The table lists density, mean nearest-neighbour distance and formation energy for 7 crystals that contain vanadium. All values were calculated with PBEsol in VASP 6.6.1. Not all of these crystals are known to be makeable. The calculations do not settle this. Some exist only on paper.

```
crystal    structure  density (g/cm³)  mean nearest-neighbour distance (Å)  formation energy (eV/atom)
VAlHN2         P-6m2            4.038                                 1.82                     −0.5119
VNiAg           Imm2            9.153                                 2.55                      0.1429
VCoSi2          Pmmm            6.016                                 2.48                     −0.4387
V3W2MoSi3       I4mm            9.451                                 2.60                     −0.2537
TiTa2VB4        P2/m            9.389                                 2.21                     −0.5406
VCrRu2N4        P3m1            8.451                                 2.02                     −0.2403
Ti2VB6          R-3m            4.798                                 1.93                     −1.0107
```

- The density and the mean nearest-neighbour distance tend to rise together. Crystals with a higher density mostly have a larger mean nearest-neighbour distance.
- TiTa2VB4 goes against this trend. Its density is higher than that of VNiAg, 9.389 g/cm³ against 9.153 g/cm³. Yet its mean nearest-neighbour distance is smaller, 2.21 Å against 2.55 Å.
- No crystal here exceeds V3W2MoSi3 in mean nearest-neighbour distance, at 2.60 Å. None falls below VAlHN2, at 1.82 Å.